# Table of work function and mean nearest-neighbour distance, films that contain lanthanum

Calculated values (LDA, CP2K 2026.2) of the work function and mean nearest-neighbour distance are tabulated for 9 films that contain lanthanum.

| crystal | crystal structure | film | work function (eV) | mean nearest-neighbour distance (Å) |
|---|---|---|---|---|
| LaC2(110) | I4/mmm | 14.0 Å | 2.8 | 1.73 |
| La2GaCo2Si(100) | – | 8 Å, Ga at the surface | 3.2 | 2.44 |
| La2Co2SiSn(100) | – | 8 Å, Sn at the surface | 3.5 | 2.47 |
| LaAl2Ge2(11-20) | P-3m1 | 6.4 Å | 3.8 | 2.61 |
| CaLaZr2Si4(010) | – | 8 Å, La at the surface | 3.6 | 2.62 |
| La2Ni2I(11-20) | P-6m2 | 4.1 Å | 3.3 | 2.63 |
| La3Cu4Hg2(11-20) | – | 8 Å, Cu at the surface | 3.5 | 2.71 |
| LaHg2(11-20) | P6/mmm | 5.0 Å | 4.1 | 3.10 |
| CaLaBi4(001) | – | 9 Å, La at the surface | 3.8 | 3.11 |

Of all entries, the work function is largest for LaHg2(11-20), at 4.1 eV, and smallest for LaC2(110), at 2.8 eV. Where the work function is larger, the mean nearest-neighbour distance is mostly larger too. An exception is LaAl2Ge2(11-20): its work function is larger than that of La3Cu4Hg2(11-20) (3.8 eV against 3.5 eV), yet its mean nearest-neighbour distance is smaller (2.61 Å against 2.71 Å).